We worked through 16 crystals of space group P3m1 that contain sulfur in VASP, computing the volume per atom and formation energy of each with PBEsol, and the results went into the table below.

```
crystal	volume per atom (Å³)	formation energy (eV/atom)
Cu4TeSeS2	19.072	-0.12
Hg6Te2Se3S	30.250	-0.15
Hg6SeS5	26.083	-0.17
CdHg7Te2S6	27.534	-0.19
Mn2CuSe2S	16.488	-0.29
GaCuSeS	20.257	-0.41
ZnSnPbS3	21.708	-0.47
Zn7HgTe2S6	22.072	-0.57
Zn6BeHgS8	19.294	-0.73
MgPb2Se2S	24.749	-0.76
Zn5CdS6	20.092	-0.77
Zn4SeS3	20.009	-0.77
MgCd3Se2S2	25.939	-0.77
Zn8SeS7	19.622	-0.79
Mg2SeS	24.271	-1.31
LaScS3	22.313	-1.94
```

Here volume per atom did not follow formation energy in either direction in any clear way. Averaged over the 4 crystals that contain tellurium, the formation energy came to -0.26 eV/atom, and over the rest to -0.77 eV/atom.